Crystals that contain selenium: density and density of states near the Fermi level

We ran r2SCAN+rVV10 in VASP on 10 crystals that contain selenium. What came out is the density and density of states near the Fermi level you see in the table.

| crystal | density (g/cm³) | DOS within 0.2 eV of the Fermi level (states/eV per atom) |
|---|---|---|
| RuSe4 (C2/m) | 6.5 | 0.27 |
| Hf2TaSe4S2 (P3m1) | 7.3 | 0.29 |
| TiMoSe4 (P-3m1) | 6.0 | 0.31 |
| Ni2As2Se3S3 (R3) | 5.1 | 0.71 |
| Ti2Se2C (I4/mmm) | 4.5 | 0.38 |
| LaSe (rock salt) | 6.4 | 0.59 |
| Cd2TeSe (P4/mmm) | 7.1 | 0.21 |
| TiSe2 (P6_3/mmc) | 5.1 | 0.27 |
| TaCrSe2S2 (P3m1) | 6.5 | 0.48 |
| TaPtSe2S2 (C2/m) | 7.6 | 0.49 |

The density runs from 4.5 g/cm³ for Ti2Se2C up to 7.6 g/cm³ for TaPtSe2S2. Sort by the density of states near the Fermi level and look at the density. It jumps around. No clear relation. Average the density over the 3 crystals that contain titanium. You get 5.2 g/cm³. Over the rest, 6.6 g/cm³.